For 12 crystals that contain tin, the density and volume per atom were obtained from PBE calculations in VASP 6.6.1 and are collected in the following table. The mean atomic mass was obtained from the formula and not from the calculations.

```
crystal   structure  mean atomic mass (u)  density (g/cm³)  volume per atom (Å³)
SiSn2          P3m1                  88.5             4.77                 30.80
Zn2SnN3       P-3m1                  48.6             7.20                 11.21
CoSn       P6_3/mmc                  88.8             7.01                 21.04
SnO3            P-1                  41.7             5.07                 13.65
SnAs3    Cu3Au type                  85.9             6.63                 21.49
Ge5Sn          Pmmm                  80.3             6.29                 21.21
SnTe3         P-62m                 125.4             6.12                 33.99
WSn          P4/nmm                 151.3            11.53                 21.79
Sn4Se         Fd-3m                 110.8             5.78                 31.85
GeSn5        P4/mmm                 111.0             6.99                 26.38
ZnSn2N2    P4_2/mmc                  66.2             4.60                 23.88
SnTe3     ReO3 type                 125.4             4.25                 49.05
```

A tendency for the volume per atom to be larger in crystals whose mean atomic mass is higher can be seen in the table. This tendency does not hold for CoSn and ZnSn2N2. Although CoSn has the higher mean atomic mass of the two (88.8 u against 66.2 u), its volume per atom, 21.04 Å³, is smaller than that of ZnSn2N2, 23.88 Å³.

Likewise, WSn has a higher mean atomic mass than Sn4Se (151.3 u and 110.8 u, respectively), yet the volume per atom of WSn is smaller (21.79 Å³ compared with 31.85 Å³). Of all entries, SnTe3 (ReO3 type) shows the largest volume per atom (49.05 Å³) and Zn2SnN3 the smallest (11.21 Å³).